# Table of surface energy and mean nearest-neighbour distance for films with (100) faces that contain oxygen

The surface energy and mean nearest-neighbour distance given below were computed for 11 films with (100) faces that contain oxygen at the SevenNet-0 level, with SevenNet 0.13.0 used for all runs.

| crystal | crystal structure | film | surface energy (J/m²) | mean nearest-neighbour distance (Å) |
|---|---|---|---|---|
| ZrO2(100) | P4_2/nmc | 5.4 Å | 1.45 | 2.11 |
| TaRuO4(100) | Cmmm | 9.6 Å | 1.26 | 1.93 |
| HfO2(100) | Pca2_1 | 5.2 Å | 1.06 | 2.00 |
| SrHfO3(100) | Pnma | 5.8 Å | 1.03 | 2.09 |
| MnO2(100) | rutile | 4.5 Å | 0.91 | 1.85 |
| Sn3PbO8(100) | Cmmm | 10.2 Å | 0.90 | 2.07 |
| BeO(100) | P4_2/mnm | 9.3 Å | 0.79 | 1.58 |
| AlGaO3(100) | C2/m | 5.8 Å | 0.56 | 1.85 |
| TiO2(100) | P4_2/mnm | 9.2 Å | 0.55 | 1.85 |
| ZnSnO3(100) | C2/m | 6.3 Å | 0.54 | 1.98 |
| Sr4As2O(100) | I4/mmm | 4.8 Å | 0.46 | 2.72 |

Within this table, mean nearest-neighbour distance cannot be predicted from surface energy in any evident way. The lowest surface energy is obtained for Sr4As2O(100) (0.46 J/m²) and the highest surface energy for ZrO2(100) (1.45 J/m²).